# Calculated density, band gap and volume per atom of crystals that contain magnesium

For each of 10 crystals that contain magnesium, the density, band gap and volume per atom were calculated with rVV10 using Quantum ESPRESSO 7.5 and are given in the table below.

```
crystal     structure  density (g/cm³)  band gap (eV)  volume per atom (Å³)
MgO         rock salt            3.481          4.459                 9.614
MgSiAs2         I-42d            3.435          1.219                24.441
MgCdO2         P4/mmm            5.787          0.270                12.103
MgHfAs2         I-42d            5.161          1.185                28.364
Mg2Cu    antifluorite            3.010          0.000                20.628
KMg2Ga          F-43m            2.455          0.000                26.617
MgCdS2          P-4m2            3.412          1.851                24.433
MgCl2       CdI2 type            2.361          5.113                22.317
Mg2Ni    antifluorite            3.080          0.000                19.285
MgS            P6_3mc            2.037          3.257                22.975
```

Sorting by density gives no clear ordering of the volume per atom. Density is the mean atomic mass divided by the volume per atom. With mass in u and volume in Å³, multiplying by 1.6605 gives g/cm³. With a density of 3.481 g/cm³ for MgO and 3.435 g/cm³ for MgSiAs2, the two are almost equal in density. Their volume per atom, at 9.614 Å³ and 24.441 Å³, is not.